### Crystals of space group P4/mmm: computed maximum zone-centre phonon frequency without LO shift, elastic constant C44 and elastic constant C11

Using SevenNet 0.13.0 at the SevenNet-l3i5 level, we obtain the maximum zone-centre phonon frequency without LO shift, elastic constant C44 and elastic constant C11 of 11 crystals of space group P4/mmm, listed in the table.

```
crystal    max. phonon at Γ, no LO shift (cm⁻¹)  C44 (GPa)  C11 (GPa)
RbLaHf2O6                                   742         74        301
Ba2MnSnO6                                   592         85        246
LaMg7                                       204         20         56
TiGaCu6                                     242         56        175
La2MgGeO6                                   702         79        292
Ga2PtRh                                     200         13        170
LiCuBr2                                     193         18         59
Ni5GeAs                                     276         76        233
NaCuF2                                      283         18         74
KRu2BiO6                                    593         45        237
GaNi5As                                     274         73        224
```

The elastic constant C44 spans from 13 GPa for Ga2PtRh to 85 GPa for Ba2MnSnO6. Crystals with a higher elastic constant C11 mostly have a higher elastic constant C44 as well.

A case that does not fit is the comparison of Ga2PtRh (elastic constant C11 170 GPa, elastic constant C44 13 GPa) with LaMg7 (elastic constant C11 56 GPa, elastic constant C44 20 GPa), where the higher elastic constant C11 is accompanied by a lower elastic constant C44. The elastic constant C11 barely separates Ni5GeAs (233 GPa) from KRu2BiO6 (237 GPa), while the elastic constant C44 does: 76 GPa against 45 GPa. Grouping the 4 crystals that contain oxygen gives a mean elastic constant C44 of 71 GPa. Outside this group the mean is 39 GPa.